**Calculated lattice parameter a and density of crystals of space group Pm-3m**

For 8 crystals of space group Pm-3m, the lattice parameter a and density were calculated with VASP at the TM level. The results are given in the table. Unlike the other quantities, the mean atomic mass follows from the composition alone and was not obtained from the calculations.

```
crystal    a (Å)  mean atomic mass (u)  density (g/cm³)
Al3InSe4  5.5106                  64.0              5.1
Y3CdN     4.8041                  78.6              5.9
TiTa3C4   4.4220                  79.8             12.3
Ta3VC4    4.3940                  80.2             12.6
Zn3PbTe4  5.8832                 114.2              7.5
Ge3PbTe4  6.0702                 116.9              6.9
Cd3PbTe4  6.1264                 131.9              7.6
Hg3PbTe4  6.1377                 164.9              9.5
```

Of all entries, Hg3PbTe4 has the largest lattice parameter a and Ta3VC4 the smallest, with 6.1377 Å and 4.3940 Å respectively. The lattice parameter a and the mean atomic mass are found to rise together in most cases.

A departure from this tendency is seen for Al3InSe4 and Ta3VC4. Although the lattice parameter a of Al3InSe4 (5.5106 Å) is larger than that of Ta3VC4 (4.3940 Å), its mean atomic mass is lower, at 64.0 u against 80.2 u. A pair with closely matching lattice parameters a is formed by Ge3PbTe4 (6.0702 Å) and Hg3PbTe4 (6.1377 Å). Their mean atomic masses are nevertheless clearly apart, at 116.9 u and 164.9 u.